### A table of point defects in crystals that contain antimony with change in volume per atom, substitution energy and distance to the site's neighbours

Here are 11 point defects in crystals that contain antimony. We calculated their change in volume per atom, substitution energy and distance to the site's neighbours with r2SCAN+D3(BJ), using VASP.

| crystal | crystal structure | defect | change in volume (%) | substitution energy (eV) | mean distance to neighbours (Å) |
|---|---|---|---|---|---|
| SbSI | Pnma | Sn-doped, cell of 24 atoms | 0.28 | 0.25 | 2.6369 |
| InSbTe2Se | R3m | I-doped, cell of 35 atoms | 0.76 | -0.27 | 3.2995 |
| BiSbTe2S | R3m | Cd-doped, cell of 35 atoms | -1.06 | -0.13 | 2.9078 |
| SbI3 | R-3 | Zn-doped, cell of 32 atoms | -2.73 | 0.31 | 2.8551 |
| Sb2Te2Se | P-1 | Cl-doped, cell of 30 atoms | 0.85 | -0.18 | 3.1281 |
| Bi2Sb4Te9 | Cm | Br-doped, cell of 30 atoms | 0.47 | -0.33 | 3.2600 |
| BiSb3Te3Se3 | R3m | P-doped, cell of 30 atoms | -2.03 | 1.14 | 2.6166 |
| Sb2S3 | C2/m | Pb-doped, cell of 30 atoms | -0.99 | 0.03 | 2.7513 |
| SbBr3 | R-3 | Pb-doped, cell of 32 atoms | -3.52 | 0.04 | 3.0179 |
| Sb2Te3 | R-3m | Cd-doped, cell of 35 atoms | -1.28 | -0.42 | 3.0561 |
| Sb2Se3 | Pnma | Cl-doped, cell of 40 atoms | 0.51 | -0.21 | 2.9074 |

- Which crystal has the highest substitution energy? That's P-doped BiSb3Te3Se3, at 1.14 eV. The lowest belongs to Cd-doped Sb2Te3, at -0.42 eV.
- The distance to the site's neighbours and the substitution energy mostly pull in opposite directions. The crystals with the larger distance to the site's neighbours tend to have the lower substitution energy.
- Here's an exception. The distance to the site's neighbours of I-doped InSbTe2Se, 3.2995 Å, is larger than the 3.0561 Å of Cd-doped Sb2Te3. Even so, the substitution energy of I-doped InSbTe2Se is higher: -0.27 eV, where Cd-doped Sb2Te3 has -0.42 eV.

All defects here carry no charge. The energies assume atoms are exchanged with the pure elements.